Crystals that contain oxygen: calculated band gaps

This table collects calculated band gaps for 8 crystals that contain oxygen, obtained with PBE in VASP 6.6.1. All crystal structures had previously been relaxed using PBEsol. Unlike the other columns, the mean atomic mass is not calculated but taken from the formula.

| crystal | band gap (eV) | mean atomic mass (u) |
|---|---|---|
| Nb6Si2CO3 (C2) | 0.000 | 56.1 |
| La3Al2FeO9 (P4/mmm) | 0.000 | 44.7 |
| GaFe2BiO6 (R3) | 0.000 | 48.6 |
| MgZn3O4 (Pm) | 1.328 | 35.6 |
| Ba2TiNbO6 (Fm-3m) | 0.000 | 51.1 |
| SiO2 (P4_12_12) | 5.610 | 20.0 |
| Ca2ScNbO6 (Pmm2) | 2.485 | 31.4 |
| CaMgSnO4 (I4mm) | 2.135 | 35.3 |

A higher mean atomic mass mostly goes with a smaller band gap in this table.